Entries: 11 crystals of space group P4/mmm. For each, elastic constant C33, electronic permittivity and density as calculated with PBE (VASP 6.6.1).

| crystal | C33 (GPa) | electronic relative permittivity | density (g/cm³) |
|---|---|---|---|
| LaGa2BiO6 | 289.7 | 6.6 | 8.104 |
| ZrTiPb2O6 | 282.8 | 7.5 | 7.903 |
| NaLaHf2O6 | 344.7 | 4.5 | 7.390 |
| Sr2ZrHfO6 | 326.8 | 4.5 | 6.253 |
| CsAgF2 | 60.0 | 3.0 | 5.137 |
| LiLaTi2O6 | 303.9 | 6.3 | 4.744 |
| LiAgCl2 | 51.8 | 3.9 | 3.775 |
| CsRbCl2 | 35.8 | 2.7 | 3.471 |
| SrLi4Te2Br2 | 39.4 | 3.8 | 3.252 |
| K2IBr | 34.5 | 3.0 | 3.195 |
| Ca6AsPCl6 | 89.3 | 4.4 | 2.445 |

- Range of electronic permittivity: from 2.7 for CsRbCl2 to 7.5 for ZrTiPb2O6.
- Crystals with a higher electronic permittivity mostly have a higher elastic constant C33 as well.
- ZrTiPb2O6 and NaLaHf2O6 go against the trend. Electronic permittivity: 7.5 and 4.5. Elastic constant C33: 282.8 GPa and 344.7 GPa, so the elastic constant C33 of ZrTiPb2O6 is lower.
- One more deviation concerns LaGa2BiO6 and Sr2ZrHfO6. Of the two, LaGa2BiO6 has the higher electronic permittivity, 6.6 to 4.5. Its elastic constant C33 (289.7 GPa) is nevertheless lower than that of Sr2ZrHfO6 (326.8 GPa).